This table covers 6 crystals that contain magnesium. Their effective electron mass, mean nearest-neighbour distance and band gap were calculated with optB86b-vdW using VASP 6.6.1.

```
crystal      structure  electron mass (mₑ)  mean nearest-neighbour distance (Å)  band gap (eV)
Ba3MgNb2O9       P-3m1               0.771                                2.166           2.85
MgPbS2            P3m1               0.497                                2.547           1.13
MgScGaO4           R3m               0.426                                1.978           3.23
MgSiAsP     I2_12_12_1               0.348                                2.368           1.24
Mg5Se3S2         I-4m2               0.226                                2.510           2.77
Mg2Hg3SeS4         R3m               0.058                                2.515           0.33
```

In most cases, a crystal whose mean nearest-neighbour distance is larger has a smaller band gap. Against the trend, MgPbS2 combines a larger mean nearest-neighbour distance than Mg2Hg3SeS4 (2.547 Å versus 2.515 Å) with a larger band gap (1.13 eV versus 0.33 eV). Close in mean nearest-neighbour distance at 2.510 Å and 2.515 Å, Mg5Se3S2 and Mg2Hg3SeS4 stand well apart in band gap, at 2.77 eV and 0.33 eV. Between MgScGaO4, at 1.978 Å, and MgPbS2, at 2.547 Å, lie all other mean nearest-neighbour distances of the table.